# Calculated volume per atom and density of crystals of space group Pm

In this section we turn to 6 crystals of space group Pm, whose volume per atom and density were calculated with LDA using VASP and are set out in the table below. The column of mean atomic masses is derived from the formulae and does not depend on the calculations.

| crystal | mean atomic mass (u) | volume per atom (Å³) | density (g/cm³) |
|---|---|---|---|
| Ga3AlN4 | 37 | 10.89 | 5.569 |
| GaAl3N4 | 26 | 10.46 | 4.102 |
| Si3C | 24 | 15.11 | 2.645 |
| Sn4SeS3 | 81 | 23.38 | 5.770 |
| Zr2Se3S | 75 | 22.87 | 5.463 |
| Si7C | 26 | 16.85 | 2.570 |

The highest density in the table belongs to Sn4SeS3 and the lowest to Si7C, the two values being 5.770 g/cm³ and 2.570 g/cm³. The mean atomic mass broadly follows the density, so that crystals whose density is higher tend to have a mean atomic mass that is higher too. A departure from this tendency is seen for Ga3AlN4 and Zr2Se3S. Of the two, Ga3AlN4 has the higher density, 5.569 g/cm³ compared with 5.463 g/cm³, whereas its mean atomic mass, 37 u, is lower than the 75 u of Zr2Se3S. A crystal's density equals the average mass of its atoms divided by the volume each atom occupies. When these are given in u and Å³, the quotient times 1.6605 is the density in g/cm³. Ga3AlN4, with a density of 5.569 g/cm³, and Zr2Se3S, with 5.463 g/cm³, are hardly to be told apart by this measure, but their mean atomic masses, 37 u and 75 u, are clearly different.